This table brings together 9 crystals that contain silver and their density of states near the Fermi level and formation energy. The numbers come from PBE calculations run in SIESTA.

| crystal | DOS within 0.2 eV of the Fermi level (states/eV per atom) | formation energy (eV/atom) |
|---|---|---|
| Ni2AgIr3 (P3m1) | 1.30 | 0.19 |
| AgIrRuMo (P3m1) | 0.80 | 0.17 |
| AgS (zinc blende) | 0.98 | 0.17 |
| AgSe (zinc blende) | 1.01 | 0.13 |
| InCu2Ag (F-43m) | 0.27 | 0.08 |
| NiCu5AgPt (Pmm2) | 0.49 | 0.02 |
| CdAg2Sn (P2_1/m) | 0.34 | 0.00 |
| Cd6AgAu (R-3m) | 0.26 | -0.04 |
| Li2MgZnAg4 (R-3m) | 0.30 | -0.22 |

Looking down the formation energy column, the largest value belongs to Ni2AgIr3 (0.19 eV/atom) and the smallest to Li2MgZnAg4 (-0.22 eV/atom). If you sort the crystals by density of states near the Fermi level, the formation energy generally climbs along with it, if not at every single step. Not every crystal fits, though. CdAg2Sn has a higher density of states near the Fermi level than InCu2Ag (0.34 states/eV per atom against 0.27 states/eV per atom), yet a lower formation energy (0.00 eV/atom against 0.08 eV/atom).